Calculated electron–phonon coupling constant, basal-plane product of resistivity and mean free path, basal-plane phonon-limited resistivity at 300 K and mean nearest-neighbour distance for crystals that contain aluminium

Let's start with the table. It has 7 crystals that contain aluminium, and the electron–phonon coupling constant, basal-plane product of resistivity and mean free path, basal-plane phonon-limited resistivity at 300 K and mean nearest-neighbour distance for each come from calculations with PBEsol in the unnamed code.

| crystal | structure | electron–phonon coupling λ | basal-plane product of resistivity and mean free path (×10⁻¹⁶ Ω m²) | basal-plane phonon-limited resistivity at 300 K (μΩ cm) | mean nearest-neighbour distance (Å) |
|---|---|---|---|---|---|
| Zr2AlN | R-3m | 0.39 | 17.9 | 26.84 | 2.431 |
| Hf2Al3Ni | R-3m | 0.36 | 16.7 | 44.44 | 2.667 |
| Li3Al2 | R-3m | 0.26 | 15.5 | 9.24 | 2.715 |
| Al4Co | I4/m | 0.32 | 15.2 | 20.45 | 2.641 |
| TaAl2Ru3 | P4/mmm | 0.20 | 14.2 | 8.73 | 2.619 |
| Al3NiPt | P3m1 | 0.15 | 13.4 | 5.14 | 2.469 |
| AlCuIrRu | P3m1 | 0.39 | 9.4 | 25.66 | 2.574 |

There's a tendency here. Where the basal-plane phonon-limited resistivity at 300 K is higher, the electron–phonon coupling constant is usually larger as well. Against the trend, Hf2Al3Ni has a higher basal-plane phonon-limited resistivity at 300 K than AlCuIrRu, 44.44 μΩ cm against 25.66 μΩ cm, and an electron–phonon coupling constant that is smaller, 0.36 against 0.39.